The values of lattice parameter a and Poisson's ratio in this table are calculated, not measured. They come from LDA runs in VASP 6.6.1 for 6 crystals of space group R32. The mean atomic mass is given for reference. It follows from the formula alone.

```
crystal  a (Å)  Poisson's ratio  mean atomic mass (u)
Ag3AuS2  7.419           0.4524                 97.45
AlInO3   5.152           0.3068                 37.96
Ta2NbN3  5.050           0.2213                 82.80
ScAlO3   5.028           0.2878                 23.99
Ta2WN3   5.009           0.2587                 97.96
Ta2VN3   4.947           0.2239                 75.81
```

A larger lattice parameter a usually goes with a higher Poisson's ratio here. This is a tendency, not a strict rule. Compare Ta2NbN3 with Ta2WN3. The lattice parameter a of Ta2NbN3 is larger, at 5.050 Å versus 5.009 Å. Its Poisson's ratio, at 0.2213 versus 0.2587, is lower all the same. Of all entries, Ag3AuS2 shows the highest Poisson's ratio (0.4524). The lowest Poisson's ratio belongs to Ta2NbN3 (0.2213). Averaged over the 3 crystals that contain tantalum, the Poisson's ratio is 0.2346. Averaged over all others, it is 0.3490.